Cadmium vacancies in crystals that contain sulfur, outward shift of the neighbours and maximum shift of a host atom

For 15 cadmium vacancies in crystals that contain sulfur I ran PBE calculations in VASP to get the outward shift of the neighbours and maximum shift of a host atom. The values are in the table.

| crystal | crystal structure | defect | mean outward shift of neighbours (Å) | max. shift of a host atom (Å) |
|---|---|---|---|---|
| MgCd3SeS3 | R3m | Cd vacancy (next to 1 S and 3 Se), cell of 31 atoms | −0.15 | 0.21 |
| Cd8Te6SeS | Pmm2 | Cd vacancy (next to 2 Se and 2 Te), cell of 31 atoms | −0.21 | 0.30 |
| Cd7Se2S5 | R3m | Cd vacancy (site 4 of 7), cell of 41 atoms | −0.01 | 0.11 |
| ZnCd5Se5S | P3m1 | Cd vacancy (site 3 of 5), cell of 35 atoms | −0.22 | 0.24 |
| Zn2Cd4Se3S3 | P3m1 | Cd vacancy (site 4 of 4), cell of 35 atoms | −0.07 | 0.13 |
| ZnCdSeS | P3m1 | Cd vacancy (site 1 of 3), cell of 35 atoms | −0.28 | 0.34 |
| CdS | I-4m2 | Cd vacancy, −0.5% biaxial strain in the (001) plane, cell of 31 atoms | −0.08 | 0.08 |
| Lu2CdS4 | spinel | Cd vacancy, cell of 27 atoms | 0.06 | 0.06 |
| MgCdS2 | P3m1 | Cd vacancy, cell of 35 atoms | −0.03 | 0.10 |
| Zn3Cd2SeS4 | R3m | Cd vacancy (site 2 of 2), cell of 29 atoms | −0.17 | 0.19 |
| Zn2CdS3 | P3m1 | Cd vacancy (site 1 of 2), cell of 35 atoms | −0.18 | 0.24 |
| Cd4Hg2TeS5 | Cm | Cd vacancy (site 1 of 4), cell of 23 atoms | −0.05 | 0.21 |
| Cd4Se3S | P-43m | Cd vacancy, cell of 31 atoms | −0.14 | 0.19 |
| Cd5Se2S3 | R3m | Cd vacancy (site 5 of 5), cell of 29 atoms | −0.05 | 0.21 |
| MgCd5Se3S3 | P3m1 | Cd vacancy (site 5 of 5), cell of 35 atoms | −0.03 | 0.26 |

I see a tendency for the maximum shift of a host atom to be smaller where the outward shift of the neighbours is larger. One exception is the Cd vacancy in MgCd5Se3S3: its outward shift of the neighbours is larger than that of the Cd vacancy in Zn3Cd2SeS4 (−0.03 Å against −0.17 Å), yet its maximum shift of a host atom is larger (0.26 Å against 0.19 Å). Of all rows, the Cd vacancy in ZnCdSeS shows the largest maximum shift of a host atom, at 0.34 Å. The smallest maximum shift of a host atom belongs to the Cd vacancy in Lu2CdS4, at 0.06 Å.